# Calculated mean nearest-neighbour distances for crystals of space group Pm

Here you will find calculated values of the mean nearest-neighbour distances for 15 crystals of space group Pm. The calculations were done with r2SCAN in VASP. The mean atomic mass in the table is not a result of the calculations. It follows directly from the chemical formula.

| crystal | mean nearest-neighbour distance (Å) | mean atomic mass (u) |
|---|---|---|
| InAg | 2.88 | 111.34 |
| Ge2Sn6Te2Se5S | 2.70 | 96.23 |
| Cu5PdSn2 | 2.63 | 82.70 |
| In8As5P3 | 2.59 | 86.63 |
| ZrTi3Si2Ge2 | 2.56 | 54.53 |
| AlGa2InSb3P | 2.55 | 84.69 |
| Hf2TiMoSi4 | 2.51 | 76.64 |
| ZrPt7Si8 | 2.44 | 105.09 |
| Ti2PdPtSi4 | 2.43 | 63.70 |
| Al2AsP | 2.39 | 39.96 |
| NiPd3Pt2Si3 | 2.39 | 94.71 |
| CoNi5PdIrSi8 | 2.28 | 54.73 |
| HfSi3Ge2C2 | 2.04 | 54.00 |
| Sc3Al3B2N8 | 1.78 | 21.84 |
| KNaH4N2 | 1.40 | 11.77 |

The mean nearest-neighbour distance ranges from 1.40 Å for KNaH4N2 to 2.88 Å for InAg. The mean atomic mass and the mean nearest-neighbour distance tend to go together in this table: a higher mean atomic mass usually comes with a larger mean nearest-neighbour distance. Compare NiPd3Pt2Si3 with ZrTi3Si2Ge2. Although NiPd3Pt2Si3 has the higher mean atomic mass (94.71 u, against 54.53 u for ZrTi3Si2Ge2), its mean nearest-neighbour distance of 2.39 Å is smaller than the 2.56 Å of ZrTi3Si2Ge2.